We use Quantum ESPRESSO to calculate, with TPSS, the minimum direct gaps of 12 crystals that contain oxygen. The table collects the results. All structures here are relaxed beforehand with PBEsol. The formula fixes the mean atomic mass, so no calculation enters it. These calculations do not show which of the crystals can actually be made, and some are known only on paper.

| crystal | minimum direct gap (eV) | mean atomic mass (u) |
|---|---|---|
| BaCaTi2O6 (P4/mmm) | 2.3 | 36.9 |
| Li2SiO3 (Cmc2_1) | 5.8 | 15.0 |
| Sr2CaWO6 (Fm-3m) | 3.0 | 49.5 |
| MgO (rock salt) | 5.0 | 20.2 |
| Al2O3 (R-3) | 6.3 | 20.4 |
| Sc2O3 (R-3c) | 4.6 | 27.6 |
| ZrO2 (P4_2/nmc) | 4.4 | 41.1 |
| Sc2O3 (R3m) | 3.9 | 27.6 |
| Sr2ZrTiO6 (I4/m) | 3.0 | 41.0 |
| Al2O3 (R-3c) | 6.4 | 20.4 |
| SrO (rock salt) | 3.5 | 51.8 |
| Ba2ZrTiO6 (Amm2) | 3.3 | 51.0 |

The minimum direct gap is largest for Al2O3 (R-3c) and smallest for BaCaTi2O6: 6.4 eV against 2.3 eV. On the whole, the crystals with the higher mean atomic mass have the smaller minimum direct gap.

Compare SrO and BaCaTi2O6. The mean atomic mass of SrO is higher, 51.8 u against 36.9 u, but its minimum direct gap is larger: 3.5 eV against 2.3 eV. The 3 crystals that contain titanium have a mean minimum direct gap of 2.9 eV, while the others average 4.8 eV.